The table lists band gap and density for 17 crystals of space group P3m1 that contain oxygen. All values are calculated with PBEsol in VASP 6.6.1.

| crystal | band gap (eV) | density (g/cm³) |
|---|---|---|
| RbLiSO | 0.761 | 2.628 |
| LiAlO2 | 2.030 | 2.749 |
| Mg3CdO4 | 1.172 | 4.002 |
| SrTiO3 | 2.052 | 4.941 |
| MgZn2SnO4 | 0.000 | 5.289 |
| MgZn7O8 | 0.861 | 5.338 |
| LaYAl2O6 | 2.676 | 5.338 |
| Cu4SiGeO8 | 0.000 | 5.441 |
| LaAgSeO | 0.000 | 6.213 |
| CdCuO2 | 0.000 | 6.424 |
| La5AlO9 | 2.445 | 6.441 |
| La3LuO6 | 3.797 | 7.558 |
| ZrHfVO6 | 0.000 | 7.671 |
| InCdCuO3 | 0.000 | 7.706 |
| TiHgCO | 0.778 | 7.737 |
| GdInO3 | 1.587 | 8.106 |
| ZnHgO2 | 0.000 | 8.671 |

For the 3 crystals that contain aluminium, the mean band gap is 2.384 eV, compared with 0.786 eV for the rest. Density shows no clear dependence on band gap among these crystals. Not all crystals listed here are necessarily possible to make. Some exist only on paper, and calculations like these do not settle the question.